# Crystals of space group Pm that contain nitrogen, Debye temperature, Young's modulus and volume per atom

This entry collects Debye temperature, Young's modulus and volume per atom of 10 crystals of space group Pm that contain nitrogen. We calculated everything with MACE-MPA-0+D3(BJ), using MACE.

```
crystal	elastic Debye temperature (K)	Young's modulus (GPa)	volume per atom (Å³)
Ba2C2S2IN2Cl	186.14	26.00	26.0
SiGe2Sn3N8	388.70	115.74	14.2
Y2AlGaIn2N6	480.33	194.01	11.9
Lu2AlGaIn2N6	504.97	276.91	11.4
HfZnAl2N4	523.10	207.10	11.9
ZrZnAl2N4	569.45	185.91	12.0
Si3Ge2SnN8	591.13	195.85	11.9
Sc2AlGaIn2N6	634.41	291.31	10.9
Al3Ga5In2N10	658.87	311.84	9.7
Al5Ga3In2N10	726.31	338.94	9.5
```

Roughly speaking, volume per atom runs against Young's modulus: a higher Young's modulus mostly goes with a smaller volume per atom. Ba2C2S2IN2Cl comes out with the largest volume per atom, 26.0 Å³. The smallest volume per atom belongs to Al5Ga3In2N10, at 9.5 Å³.